# A table of minimum direct gap and electron affinity for films with (110) faces

The table lists the minimum direct gap and electron affinity of 11 films with (110) faces, calculated with PBE in SIESTA.

```
crystal          crystal structure                   film  minimum direct gap (eV)  electron affinity (eV)
GaSb(110)              zinc blende                 17.6 Å                      0.4                   3.963
Sn4PbTe4Se(110)               I4mm                 12.8 Å                      0.6                   3.671
PbTe(110)                rock salt                 18.6 Å                      0.9                   3.872
Al2Ga2PN3(110)                Fmm2                 11.9 Å                      1.0                   3.468
GeSn(110)              zinc blende        6.6 Å, H-capped                      1.1                   3.623
SiSn(110)              zinc blende       12.7 Å, H-capped                      1.1                   3.587
AlP(110)                         –  8 Å, P at the surface                      1.8                   4.187
Nb2O5(110)                    C2/m                  3.7 Å                      2.5                   4.125
BN(110)                zinc blende                  5.1 Å                      3.3                   3.968
SiGeO4(110)                 C222_1                 15.2 Å                      4.1                   4.094
BaWO4(110)                I4_1/amd                  5.7 Å                      4.6                   1.994
```

AlP(110) has the largest electron affinity in the table, 4.187 eV, and BaWO4(110) has the smallest, 1.994 eV. In this table, the electron affinity and the minimum direct gap show no clear relation. Although GaSb(110) and BN(110) are close in electron affinity (3.963 eV against 3.968 eV), their minimum direct gaps are clearly apart: 0.4 eV for GaSb(110) and 3.3 eV for BN(110).